# Results for crystals of two elements: volume per atom and heat capacity at 300 K

We ran PET-OMAD-S calculations in UPET 0.3.1 for 10 crystals of two elements, and the table shows the resulting volume per atom and heat capacity at 300 K.

```
crystal    structure  volume per atom (Å³)  isobaric heat capacity at 300 K (J/(K·mol of atoms))
OsO2          rutile                 10.51                                                  18.1
BeF2          P3_121                 11.35                                                  17.1
ZnNi          P4/mmm                 11.48                                                  23.7
Al3Co         P4/mmm                 13.77                                                  22.8
ZrIr3     Cu3Au type                 15.20                                                  24.2
AlAg           P-3m1                 16.27                                                  25.0
ScAl2    cubic Laves                 17.76                                                  22.7
CuI         wurtzite                 26.42                                                  24.7
InBr            Cmcm                 30.36                                                  26.8
BaHg       CsCl type                 34.35                                                  25.7
```

Among the crystals in the table, InBr has the highest heat capacity at 300 K at 26.8 J/(K·mol of atoms), and BeF2 has the lowest at 17.1 J/(K·mol of atoms). Looking at volume per atom and heat capacity at 300 K side by side, most crystals with a larger volume per atom also show a higher heat capacity at 300 K.

One exception is ScAl2. Its volume per atom is larger than that of ZnNi (17.76 Å³ against 11.48 Å³), yet its heat capacity at 300 K is lower (22.7 J/(K·mol of atoms) against 23.7 J/(K·mol of atoms)). For BeF2 and ZnNi the volume per atom is almost the same (11.35 Å³ versus 11.48 Å³), yet the heat capacity at 300 K of BeF2 is 17.1 J/(K·mol of atoms) and that of ZnNi is 23.7 J/(K·mol of atoms).